# Calculated band gaps for crystals that contain oxygen

The table lists the band gaps of 11 crystals that contain oxygen, calculated with LAK in VASP. The geometries were taken from an earlier relaxation with PBE. The mean atomic mass in the table was obtained directly from the formula and not from the calculations.

```
crystal    structure  band gap (eV)  mean atomic mass (u)
NaBiO2          C2/c           1.64                 65.99
ZrHf3O8         Pmm2           5.09                 62.89
Sr2IrO4       I4/mmm           0.00                 61.64
Pr2CuO4       I4/mmm           0.00                 58.48
Sr2TaSnO6     P4/mmm           0.00                 57.09
TaNbO4       P-42_1m           0.00                 56.31
LuNbO4          P2_1           3.29                 55.31
KNaTa2O6      P4/mmm           2.85                 52.00
SrCaFe2O6     P4/mmm           0.00                 33.54
Ti2NbVO8        Immm           0.40                 30.63
MgO2            Pa-3           4.74                 18.77
```

The values gave no indication of a clear link between the mean atomic mass and the band gap. A mean band gap of 0.00 eV was found for the 3 crystals that contain strontium, and one of 2.25 eV for the rest.